# The substitution energy and maximum gap near the Fermi level of point defects in crystals that contain tin

For 8 point defects in crystals that contain tin, the substitution energy and maximum gap near the Fermi level were calculated with r2SCAN using VASP, and the results are given in the following table.

```
crystal,crystal structure,defect,substitution energy (eV),max. gap near the Fermi level (eV)
Ge3SnTe3Se,Pm,"In-doped, cell of 32 atoms",-0.110,0.311
Zn2GeSnAs4,I-4,"Si-doped, cell of 40 atoms",-0.019,0.572
CdSnF6,R-3,"In-doped, cell of 32 atoms",0.580,4.215
ThPdSn,half-Heusler,"Zr-doped, cell of 24 atoms",0.660,0.452
IrSnSe,P2_1/c,"In-doped, cell of 36 atoms",0.662,0.480
ZnSnAs2,I-42d,"Cu-doped, cell of 32 atoms",0.965,0.209
Si3Ge4Sn,Cm,"Bi-doped, cell of 32 atoms",1.459,0.272
Zn3Al2SnO8,Cm,"Pb-doped, cell of 28 atoms",7.520,0.979
```

The highest substitution energy in the table was that of Pb-doped Zn3Al2SnO8 (7.520 eV), and the lowest was that of In-doped Ge3SnTe3Se (-0.110 eV). The substitution energy and the maximum gap near the Fermi level did not appear to be related in any clear way for these crystals. A mean substitution energy of 2.822 eV was found for the 3 crystals that contain zinc, against 0.650 eV for the rest.

All defects were treated as neutral, and their energies referred to atoms exchanged with the pure elements.